We ran PBEsol calculations in Quantum ESPRESSO on 11 crystals of space group Cmmm, and the table shows the resulting formation energy, Young's modulus, minimum direct gap and Debye temperature.

```
crystal    formation energy (eV/atom)  Young's modulus (GPa)  minimum direct gap (eV)  elastic Debye temperature (K)
YAlIn2N4                        -0.64                 260.93                      0.5                          555.7
SiGe2PbO8                       -1.68                 275.32                      0.7                          602.5
YSc2InN4                        -1.42                 295.73                      0.7                          642.7
Sc3InN4                         -1.52                 336.20                      0.7                          728.1
ScAlIn2N4                       -0.66                 294.18                      1.1                          621.2
Na2YSe2F                        -1.88                  63.45                      1.5                          301.2
ScSbO4                          -2.39                 236.44                      1.6                          602.0
Na2YS2F                         -1.98                  70.73                      1.7                          373.9
TiGe2SnO8                       -2.04                 290.67                      2.0                          668.9
Si3SnO8                         -2.43                 399.94                      3.4                          890.5
Si3GeO8                         -2.53                 458.17                      3.9                         1020.2
```

The Young's modulus ranges from 63.45 GPa for Na2YSe2F up to 458.17 GPa for Si3GeO8. As a rule of thumb for this table, a higher Debye temperature goes along with a higher Young's modulus, though not in every case.

ScSbO4 and YAlIn2N4 break the pattern: ScSbO4 has the higher Debye temperature of the two (602.0 K versus 555.7 K), and still its Young's modulus (236.44 GPa) is lower than that of YAlIn2N4 (260.93 GPa). Taken as a group, the 4 crystals that contain yttrium have a mean Young's modulus of 172.71 GPa, the others one of 327.27 GPa.